### Computed densities of states at the Fermi level for crystals of three elements

Below: densities of states at the Fermi level for 7 crystals of three elements, as calculated with PBE in VASP 6.6.1. Geometry: relaxed with LDA prior to the calculations recorded here. The column for mean atomic mass came from the chemical formula alone, not from any calculation.

```
crystal,mean atomic mass (u),DOS at the Fermi level (states/eV per atom)
TiWO4 (Cmmm),49.28,0.569
NiPdSi2 (Pmn2_1),55.32,0.295
HfWO4 (Cmmm),71.05,0.745
Ga2CoRu (P4/mmm),74.86,0.498
NiPdGe2 (Pmn2_1),77.59,0.298
MnZnTe2 (R3m),93.88,0.272
NiPdSn2 (Pmn2_1),100.63,0.257
```

The table showed a tendency for the mean atomic mass to be lower in crystals whose density of states at the Fermi level was higher. One case ran the other way: Ga2CoRu, with the higher density of states at the Fermi level (0.498 states/eV per atom against 0.295 states/eV per atom for NiPdSi2), had a mean atomic mass of 74.86 u, higher than the 55.32 u of NiPdSi2.